A table of 8 point defects in crystals that contain antimony is given below, with the maximum shift of a host atom and outward shift of the neighbours of each. These quantities were computed with PBEsol, and the unnamed code was used for the calculations.

```
crystal	crystal structure	defect	max. shift of a host atom (Å)	mean outward shift of neighbours (Å)
Sr3Zn4Sb4	Immm	Sb vacancy (6-fold site), cell of 32 atoms	1.850	-0.7
AlGa2SbAs2	Imm2	As vacancy (next to 2 Al and 2 Ga), cell of 29 atoms	0.584	-0.4
AlGa2Sb3	P3m1	Al vacancy (site 1 of 2), cell of 35 atoms	0.370	-0.4
In2SbP	P-4m2	P-on-Sb antisite, cell of 32 atoms	0.196	-0.2
Ga2SbAs	R3m	As-on-Sb antisite (site 1 of 2), cell of 32 atoms	0.121	-0.1
SrZnSbF	P4/nmm	F vacancy, cell of 31 atoms	0.097	0.1
Al6SbAs5	P3m1	As-on-Al antisite (site 4 of 6), cell of 48 atoms	0.125	0.1
GaSb	zinc blende	Sb-on-Ga antisite, cell of 32 atoms	0.236	0.2
```

A larger outward shift of the neighbours mostly goes with a smaller maximum shift of a host atom in this table, but not in every case. The trend does not hold everywhere. Compared with the As-on-Sb antisite in Ga2SbAs, the Sb-on-Ga antisite in GaSb has a larger outward shift of the neighbours (0.2 Å against -0.1 Å), but its maximum shift of a host atom is larger (0.236 Å against 0.121 Å). Of all crystals in the table, the Sb-on-Ga antisite in GaSb has the largest outward shift of the neighbours, 0.2 Å, while the Sb vacancy in Sr3Zn4Sb4 has the smallest outward shift of the neighbours, -0.7 Å.